Crystals of space group R-3m: density, elastic constant C11, elastic constant C12 and minimum optical phonon frequency

We calculate the density, elastic constant C11, elastic constant C12 and minimum optical phonon frequency of 10 crystals of space group R-3m with MACE-MPA-0, using MACE 0.3.16, and collect the results below.

| crystal | density (g/cm³) | C11 (GPa) | C12 (GPa) | min. optical phonon at Γ (cm⁻¹) |
|---|---|---|---|---|
| Hf5C4N | 12.82 | 550.49 | 153 | 74.00 |
| Y4AlN5 | 5.57 | 291.00 | 126 | 74.93 |
| Ni4CuAuSn2 | 10.78 | 238.48 | 126 | 67.72 |
| In2Fe4Co | 8.55 | 233.53 | 101 | 95.82 |
| Mn2Fe5 | 8.49 | 216.07 | 46 | 35.27 |
| TiCu | 6.38 | 160.00 | 103 | 116.52 |
| MgTl2N2 | 9.52 | 134.72 | 64 | 43.89 |
| NaSbS2 | 3.69 | 79.59 | 26 | 52.89 |
| CdPb6Se7 | 7.77 | 65.14 | 35 | 21.42 |
| In3AgO2 | 6.07 | 37.29 | 42 | -69.12 |

TiCu has the highest minimum optical phonon frequency in the table, at 116.52 cm⁻¹, and In3AgO2 the lowest, at -69.12 cm⁻¹. A higher elastic constant C12 usually goes with a higher minimum optical phonon frequency in this set. The trend fails for Hf5C4N against TiCu: Hf5C4N leads in elastic constant C12 (153 GPa against 103 GPa), but its minimum optical phonon frequency is lower (74.00 cm⁻¹ against 116.52 cm⁻¹). The pair of Ni4CuAuSn2 and In2Fe4Co likewise runs against the trend. Although Ni4CuAuSn2 has a higher elastic constant C12 (126 GPa, against 101 GPa), its minimum optical phonon frequency is lower, at 67.72 cm⁻¹ compared with 95.82 cm⁻¹ for In2Fe4Co. The table lists imaginary phonon frequencies as negative values. Any such value shows that the structure is unstable in the form given here.